The table below lists the volume per atom and shear modulus of 7 crystals of space group Pmmm, which I calculated with PET-OMat-S in UPET 0.3.1.

```
crystal      volume per atom (Å³)  shear modulus (GPa)
Co3Ni3Mo2                  11.679                  102
Mn6NiPt5                   14.569                   63
Ti4TaNb2Al9                16.387                   51
Co3PtSi8                   13.661                   49
Ta3Nb4W                    17.973                   24
Al3GaAu2                   19.429                   22
CsSnIBrCl                  42.146                    9
```

Of the crystals in the table, Co3Ni3Mo2 has the highest shear modulus (102 GPa) and CsSnIBrCl the lowest (9 GPa). Looking at the shear moduli and volumes per atom together, a higher shear modulus is mostly accompanied by a smaller volume per atom. This does not hold for Mn6NiPt5 and Co3PtSi8. Although the shear modulus of Mn6NiPt5 is higher (63 GPa compared with 49 GPa), its volume per atom of 14.569 Å³ is larger than the 13.661 Å³ of Co3PtSi8.